# Work function and density of states near the Fermi level for a set of films with (010) faces that contain molybdenum

The table lists the work function and density of states near the Fermi level of 8 films with (010) faces that contain molybdenum, calculated with PBEsol in GPAW.

```
crystal	crystal structure	film	work function (eV)	DOS within 0.2 eV of the Fermi level (states/eV per atom)
NbW2Mo(010)	–	9 Å, Nb at the surface	4.7	0.713
TaNbW2Mo2(010)	Amm2	4.5 Å	4.6	1.070
ReWMo(010)	–	9 Å, Re at the surface	5.0	0.935
VMo3(010)	Cmmm	6.6 Å	4.8	1.116
TaW2Mo(010)	–	9 Å, Ta at the surface	4.9	0.706
W3Mo(010)	P2_1/m	8.9 Å	4.9	0.745
Ta2Cr3Mo5(010)	–	11 Å, Ta at the surface	5.1	0.869
V2Cr3Mo5(010)	–	11 Å, V at the surface	4.8	0.883
```

With 1.116 states/eV per atom, the density of states near the Fermi level of VMo3(010) is the highest in the set. With 0.706 states/eV per atom, that of TaW2Mo(010) is the lowest. Sorting the crystals by density of states near the Fermi level does not produce any clear ordering in work function.